The table gives density of states near the Fermi level and Fermi velocity for 6 crystals that contain zirconium, calculated with WC in GPAW 26.7.0. The structures had been relaxed beforehand with PBE. Mean atomic mass is not a calculated result. It follows from the formula.

```
crystal,structure,DOS within 0.2 eV of the Fermi level (states/eV per atom),mean atomic mass (u),mean Fermi velocity (×10⁵ m/s)
Zr2BC,R-3m,0.430,51.32,5.50
ZrC,rock salt,0.156,51.62,5.58
ZrSi,Cmcm,0.274,59.65,4.73
ZrTaC2,Pmm2,0.682,74.05,3.13
ZrHfN2,P4/mmm,0.319,74.43,9.86
Zr2CuOs,P4/mmm,0.805,109.06,3.25
```

At the top of the range in Fermi velocity stands ZrHfN2, with 9.86 ×10⁵ m/s. At the bottom stands ZrTaC2, with 3.13 ×10⁵ m/s. On the whole, the density of states near the Fermi level is lower where the Fermi velocity is higher.

One exception: Zr2BC has a higher Fermi velocity than ZrSi, 5.50 ×10⁵ m/s against 4.73 ×10⁵ m/s, but a higher density of states near the Fermi level, 0.430 states/eV per atom against 0.274 states/eV per atom. The Fermi velocity hardly differs between Zr2BC and ZrC, 5.50 ×10⁵ m/s and 5.58 ×10⁵ m/s. Their density of states near the Fermi level does: 0.430 states/eV per atom and 0.156 states/eV per atom.